### Calculated bulk modulus, estimated Vickers hardness and longitudinal speed of sound of crystals that contain aluminium

We report calculated bulk modulus, estimated Vickers hardness and longitudinal speed of sound for 9 crystals that contain aluminium. Calculations used PBEsol in VASP.

| crystal | structure | bulk modulus (GPa) | estimated Vickers hardness (GPa) | longitudinal speed of sound (km/s) |
|---|---|---|---|---|
| AlGaSbAs | Pmm2 | 60.10 | 5 | 4.73 |
| Al3InAs4 | Pm | 67.70 | 5 | 5.16 |
| Al2BSb2As | I-4m2 | 71.64 | 6 | 5.23 |
| Al5As2P3 | R3m | 80.74 | 7 | 6.87 |
| AlGa2As2P | I-4m2 | 75.16 | 7 | 5.54 |
| AlIn3N4 | P-43m | 150.35 | 10 | 6.13 |
| Al2GaIn3N6 | P3m1 | 159.37 | 11 | 6.60 |
| AlGaInN3 | P2_1 | 173.98 | 14 | 7.16 |
| AlB5N6 | P31m | 340.76 | 42 | 14.26 |

Crystals with a higher bulk modulus tend to have a higher estimated Vickers hardness. Mean bulk modulus: 206.12 GPa for the 4 crystals that contain nitrogen, 71.07 GPa for the rest. The bulk modulus ranges from 60.10 GPa for AlGaSbAs to 340.76 GPa for AlB5N6.